I run PBE calculations in GPAW for 13 crystals that contain hafnium, and the table shows the resulting minimum direct gaps. These values use structures that I first relax with PBEsol. The mean atomic mass is not a calculated result. It follows from the formula alone.

```
crystal    structure  mean atomic mass (u)  minimum direct gap (eV)
HfPbO3          I4/m                 86.74                    2.339
HfO2            C2/m                 70.16                    5.248
Hf2GeN4           Pm                 69.38                    1.399
ZrHf3O8        I-42m                 62.89                    4.456
SrHfO3        I4/mcm                 62.82                    4.238
NaHf2SbO6      I-42m                 59.77                    1.888
SrCaHf2O6      Fm-3m                 58.07                    3.757
ZrHfSn2O8      P-4m2                 52.93                    3.381
Sr2HfTiO6       P4/m                 49.76                    2.761
HfTiO4         P-4m2                 48.39                    2.467
HfSi2PbO8      I-4m2                 47.49                    1.481
HfSiSnO6          P2                 46.81                    3.477
HfSi3O8           C2                 32.56                    5.205
```

The minimum direct gap tells you little about the mean atomic mass here. The two show no clear link in this table. The minimum direct gap hardly separates HfO2 (5.248 eV) from HfSi3O8 (5.205 eV), while the mean atomic mass does: 70.16 u for HfO2, 32.56 u for HfSi3O8. The minimum direct gap ranges from 1.399 eV for Hf2GeN4 up to 5.248 eV for HfO2.